### Maximum atomic spin moment and maximum gap near the Fermi level of boron vacancies

Below are the maximum atomic spin moment and maximum gap near the Fermi level of 6 boron vacancies. The values come from r2SCAN calculations done in GPAW, not from measurement.

| crystal | crystal structure | defect | max. spin moment of an atom (μB) | max. gap near the Fermi level (eV) |
|---|---|---|---|---|
| BP | wurtzite | B vacancy, cell of 35 atoms | 0.16 | 0.55 |
| Al2BP3 | P3m1 | B vacancy, cell of 23 atoms | 0.20 | 0.56 |
| B12AsP | R3m | B vacancy (site 3 of 4), cell of 55 atoms | 0.06 | 0.74 |
| BAsO4 | I-4 | B vacancy, cell of 29 atoms | 0.31 | 2.06 |
| B3BiO6 | C2 | B vacancy (4-fold site), cell of 29 atoms | 0.51 | 2.62 |
| B6PN5 | R3 | B vacancy (site 4 of 4), cell of 47 atoms | 0.21 | 3.79 |

As a rule, the maximum gap near the Fermi level tends to be larger where the maximum atomic spin moment is larger. An example that does not fit is the B vacancy in BP, whose maximum atomic spin moment (0.16 μB) is larger than that of the B vacancy in B12AsP (0.06 μB), although its maximum gap near the Fermi level (0.55 eV) is smaller than that of the B vacancy in B12AsP (0.74 eV). The largest maximum atomic spin moment belongs to the B vacancy in B3BiO6, at 0.51 μB. The smallest belongs to the B vacancy in B12AsP, at 0.06 μB.